**Table of maximum shift of a host atom and outward shift of the neighbours for point defects in crystals that contain sulfur**

This section reports the maximum shift of a host atom and outward shift of the neighbours of 12 point defects in crystals that contain sulfur. The values were calculated with MACE 0.3.16, using MACE-MPA-0.

<table>
<tr><th>crystal</th><th>crystal structure</th><th>defect</th><th>max. shift of a host atom (Å)</th><th>mean outward shift of neighbours (Å)</th></tr>
<tr><td>Ga2CS</td><td>R3m</td><td>Ga vacancy (3-fold site), cell of 27 atoms</td><td>0.3</td><td>0.26</td></tr>
<tr><td>HfSeS</td><td>–</td><td>Hf vacancy, sheet, cell of 35 atoms</td><td>0.2</td><td>0.12</td></tr>
<tr><td>Pb7TeSeS5</td><td>R3m</td><td>S vacancy (site 3 of 5), cell of 41 atoms</td><td>0.2</td><td>0.08</td></tr>
<tr><td>Rb4GeS4</td><td>P-43m</td><td>S vacancy, cell of 35 atoms</td><td>0.4</td><td>0.04</td></tr>
<tr><td>MoSeS</td><td>–</td><td>Mo-on-Se antisite, sheet, cell of 36 atoms</td><td>0.1</td><td>0.03</td></tr>
<tr><td>Co2NiS4</td><td>spinel</td><td>Co-on-Ni antisite, cell of 28 atoms</td><td>0.0</td><td>-0.04</td></tr>
<tr><td>Pd3Pb2S2</td><td>R-3m</td><td>Pd-on-Pb antisite (6-fold site), cell of 28 atoms</td><td>0.1</td><td>-0.06</td></tr>
<tr><td>Pb2SeS</td><td>Pmmm</td><td>Se vacancy, +0.75% biaxial strain in the (100) plane, cell of 31 atoms</td><td>0.1</td><td>-0.08</td></tr>
<tr><td>ZnS</td><td>P6_3mc</td><td>Zn vacancy (site 1 of 2), −1.5% biaxial strain in the (0001) plane, cell of 31 atoms</td><td>0.1</td><td>-0.08</td></tr>
<tr><td>ZnCdHgS3</td><td>P3m1</td><td>Cd vacancy (site 2 of 2), cell of 35 atoms</td><td>0.2</td><td>-0.15</td></tr>
<tr><td>Zn3CdSeS3</td><td>P3m1</td><td>Se vacancy, cell of 31 atoms</td><td>0.6</td><td>-0.24</td></tr>
<tr><td>Si2CSO</td><td>Cc</td><td>O vacancy, cell of 29 atoms</td><td>0.7</td><td>-0.25</td></tr>
</table>

No tendency linking the maximum shift of a host atom to the outward shift of the neighbours could be identified from these data.